### Table of volumes per atom for crystals that contain gallium

r2SCAN calculations in VASP 6.6.1 gave the volumes per atom listed here for 16 crystals that contain gallium. The mean atomic mass is not a calculated result but follows from the formula.

```
crystal,structure,volume per atom (Å³),mean atomic mass (u)
Al2Ga3InN6,Cm,11.70,38
GaBAsP,Pmm2,16.76,47
ZnGa2S4,I-42m,20.74,48
ScGaIn2N4,Pm,14.26,50
Al3Ga6In2SbP12,C2,21.77,51
Zn2GaAgS4,Pmn2_1,20.51,55
AlGaSbN,P3m1,19.12,58
TiGa,P4/nmm,16.29,59
Ga2In2AsN3,P3m1,16.12,61
Al3GaSb2AsP,Pm,25.23,63
Ga2In3P5,C2,23.37,64
Ga7SbAs7P,Cm,23.21,73
Ga2SbP,R3m,24.41,73
Ga5Pd,I4/mcm,17.09,76
AlGaIn2As4,P-4m2,25.51,78
Ga2TeSe2,I4_1md,29.13,85
```

Ga2TeSe2 tops the table in volume per atom with 29.13 Å³, while Al2Ga3InN6 is at the bottom with 11.70 Å³. Where the volume per atom is larger, the mean atomic mass is usually higher too.

Not all crystals follow this. ZnGa2S4 has a larger volume per atom than Ga2In2AsN3 (20.74 Å³ against 16.12 Å³) but a lower mean atomic mass (48 u against 61 u). Likewise, Al3Ga6In2SbP12 has a larger volume per atom than Ga5Pd (21.77 Å³ against 17.09 Å³), yet its mean atomic mass is lower, at 51 u against 76 u.